**Table of transverse speed of sound and density for crystals of space group R3m**

The table lists the transverse speed of sound and density of 9 crystals of space group R3m, calculated with r2SCAN in VASP 6.6.1. The column with the mean atomic mass follows from the formula alone.

| crystal | transverse speed of sound (km/s) | density (g/cm³) | mean atomic mass (u) |
|---|---|---|---|
| GaHgSbTe | 1.818 | 6.75 | 130 |
| GaHgSbSe | 1.903 | 6.70 | 118 |
| MgHg3Se2S2 | 1.521 | 6.53 | 106 |
| MgSnN2 | 3.516 | 5.05 | 43 |
| Si6SnPb | 3.304 | 4.32 | 62 |
| MgTe | 1.904 | 3.74 | 76 |
| MgSe | 2.334 | 3.27 | 52 |
| K4CdAsP | 1.862 | 2.39 | 54 |
| MgS | 3.204 | 2.07 | 28 |

In this set, MgHg3Se2S2 has the lowest transverse speed of sound, 1.521 km/s, and MgSnN2 the highest, 3.516 km/s. As a tendency, the transverse speed of sound is lower for the crystals with a higher mean atomic mass. Si6SnPb does not follow this tendency: its mean atomic mass is higher than that of MgSe (62 u compared with 52 u), yet its transverse speed of sound is higher (3.304 km/s compared with 2.334 km/s). A mean transverse speed of sound of 1.747 km/s is found for the 3 crystals that contain mercury, against 2.687 km/s for the remaining ones.